# Calculated change in volume per atom, density of states near the Fermi level and distance to the site's neighbours of point defects in crystals that contain sulfur

Here 16 point defects in crystals that contain sulfur are compared by their change in volume per atom, density of states near the Fermi level and distance to the site's neighbours, each value calculated with r2SCAN+D3(BJ) as implemented in VASP 6.6.1.

<table>
<tr><th>crystal</th><th>crystal structure</th><th>defect</th><th>change in volume (%)</th><th>DOS within 0.4 eV of the Fermi level (states/eV per atom)</th><th>mean distance to neighbours (Å)</th></tr>
<tr><td>HfWS4</td><td>P-6m2</td><td>25% P</td><td>−1.84</td><td>0.24</td><td>2.70</td></tr>
<tr><td>TiSn2S6</td><td>P-31m</td><td>16.7% Sb</td><td>−0.04</td><td>0.16</td><td>2.55</td></tr>
<tr><td>TaMoSe3S</td><td>P3m1</td><td>16.7% P</td><td>−1.25</td><td>0.35</td><td>2.44</td></tr>
<tr><td>TiMoS4</td><td>P-6m2</td><td>11.1% Nb</td><td>0.11</td><td>0.27</td><td>2.43</td></tr>
<tr><td>ZrTiSe2S2</td><td>Pm</td><td>As-doped, cell of 24 atoms</td><td>−0.97</td><td>0.18</td><td>2.61</td></tr>
<tr><td>ReWMo2S8</td><td>Pmm2</td><td>Bi-doped, cell of 24 atoms</td><td>4.51</td><td>0.13</td><td>2.63</td></tr>
<tr><td>HfTeS</td><td>P3m1</td><td>As-doped, cell of 27 atoms</td><td>−0.04</td><td>0.12</td><td>2.60</td></tr>
<tr><td>ZrHfTe2S2</td><td>Pm</td><td>12.5% As</td><td>−0.26</td><td>0.18</td><td>2.60</td></tr>
<tr><td>HfTi4Se7S3</td><td>P3m1</td><td>11.1% P</td><td>−1.00</td><td>0.23</td><td>2.42</td></tr>
<tr><td>NbS2</td><td>R3m</td><td>14.3% Sb</td><td>2.88</td><td>0.37</td><td>2.62</td></tr>
<tr><td>SnTeS</td><td>P3m1</td><td>Sb-doped, cell of 24 atoms</td><td>1.12</td><td>0.39</td><td>2.84</td></tr>
<tr><td>MoTeS</td><td>Pm</td><td>12.5% Bi</td><td>−0.32</td><td>0.37</td><td>2.85</td></tr>
<tr><td>TiWMoS6</td><td>P3m1</td><td>16.7% As</td><td>−0.48</td><td>0.47</td><td>2.55</td></tr>
<tr><td>TiMoSe2S2</td><td>P3m1</td><td>12.5% As</td><td>0.09</td><td>0.37</td><td>2.53</td></tr>
<tr><td>TaReMo2S8</td><td>Pmm2</td><td>Cl-doped, cell of 24 atoms</td><td>0.54</td><td>0.31</td><td>2.50</td></tr>
<tr><td>Cu2TeS</td><td>P4mm</td><td>25% Br</td><td>4.89</td><td>0.53</td><td>2.53</td></tr>
</table>

- Of all entries, Cu2TeS with 25% Br shows the highest density of states near the Fermi level (0.53 states/eV per atom), while As-doped HfTeS shows the lowest (0.12 states/eV per atom).
- Within this table, change in volume per atom and density of states near the Fermi level show no clear relation.
- Averaged over the 4 crystals that contain hafnium, the density of states near the Fermi level comes to 0.19 states/eV per atom, compared with 0.33 states/eV per atom for the rest.